Crystals that contain copper: formation energy, mean nearest-neighbour distance and density of states near the Fermi level

We consider here 16 crystals that contain copper, whose formation energy, mean nearest-neighbour distance and density of states near the Fermi level were computed with PBEsol in VASP and are listed in the table that follows. The mean atomic mass requires no calculation, being determined by the composition.

| crystal | formation energy (eV/atom) | mean nearest-neighbour distance (Å) | DOS within 0.2 eV of the Fermi level (states/eV per atom) | mean atomic mass (u) |
|---|---|---|---|---|
| Cu2AuSn (Pmmn) | -0.06 | 2.6928 | 0.26 | 110.69 |
| Al3Ni2Cu (Cmmm) | -0.54 | 2.4813 | 0.27 | 43.65 |
| Cu2Ag3AuSn2 (Amm2) | -0.01 | 2.7689 | 0.27 | 110.64 |
| CuAg5Sn2 (Pmm2) | -0.01 | 2.8652 | 0.28 | 105.04 |
| Al3CoNiCu (P4mm) | -0.52 | 2.4735 | 0.33 | 43.69 |
| KCu4Se3 (P4/mmm) | -0.36 | 2.5382 | 0.37 | 66.27 |
| In2Cu (I4/mcm) | -0.02 | 2.7515 | 0.37 | 97.73 |
| SrMgCuBi2 (P3m1) | -0.31 | 2.9058 | 0.44 | 118.69 |
| GaCu2Ir (Heusler) | 0.02 | 2.5518 | 0.45 | 97.26 |
| Cu2Pt (P2_1/m) | -0.11 | 2.5590 | 0.46 | 107.39 |
| Mg3Cu3As4 (P-43m) | -0.15 | 2.4892 | 0.48 | 56.32 |
| AlNiCuMo (P4mm) | -0.18 | 2.5101 | 0.51 | 61.29 |
| CoCuGe2 (Pnnm) | -0.10 | 2.4014 | 0.53 | 66.93 |
| Ta2Cu3 (I4/mmm) | 0.12 | 2.6314 | 0.81 | 110.51 |
| CuPt3 (P-6m2) | -0.04 | 2.6516 | 1.11 | 162.20 |
| CuIr (P4/mmm) | 0.28 | 2.6229 | 1.49 | 127.88 |

No crystal in the table exceeds SrMgCuBi2 in mean nearest-neighbour distance (2.9058 Å), and none falls below CoCuGe2 (2.4014 Å). There is a general tendency for the mean atomic mass to be higher in those crystals whose mean nearest-neighbour distance is larger. Compare CuAg5Sn2 with CuIr: the mean nearest-neighbour distance is larger for CuAg5Sn2 (2.8652 Å, against 2.6229 Å), whereas the mean atomic mass is lower (105.04 u, against 127.88 u).